All values in the table below are results of calculations with PBEsol in SIESTA 5.4.2. They give the mean nearest-neighbour distance and density of 10 crystals that contain selenium. Whether each of these crystals can be synthesized is not decided by such calculations, and some are known only as computed structures.

```
crystal               mean nearest-neighbour distance (Å)  density (g/cm³)
HgPb2TeSe2 (Immm)                                    2.98              8.8
NaAuSe (P4/nmm)                                      2.89              7.8
TaTl3Se4 (I-43m)                                     2.70              7.7
SnPb4Se5 (I-4m2)                                     2.91              7.1
HgCdSe2 (P6_3mc)                                     2.67              6.7
CuGe4Te2Se3 (R3m)                                    2.78              6.2
SbAsTe2Se (C2)                                       2.67              6.1
Ga2Ag2TeSe3 (Fmm2)                                   2.52              5.8
Zn3CdSe4 (R3m)                                       2.48              5.3
Li2Se (antifluorite)                                 2.59              2.9
```

The largest mean nearest-neighbour distance in the table belongs to HgPb2TeSe2, with 2.98 Å, and the smallest to Zn3CdSe4, with 2.48 Å. The mean nearest-neighbour distance and the density tend to rise together across the table. A counterexample is provided by SnPb4Se5 and NaAuSe. The mean nearest-neighbour distance is 2.91 Å for SnPb4Se5 and 2.89 Å for NaAuSe, so that of SnPb4Se5 is larger. The density is 7.1 g/cm³ for SnPb4Se5 and 7.8 g/cm³ for NaAuSe, so that of SnPb4Se5 is lower.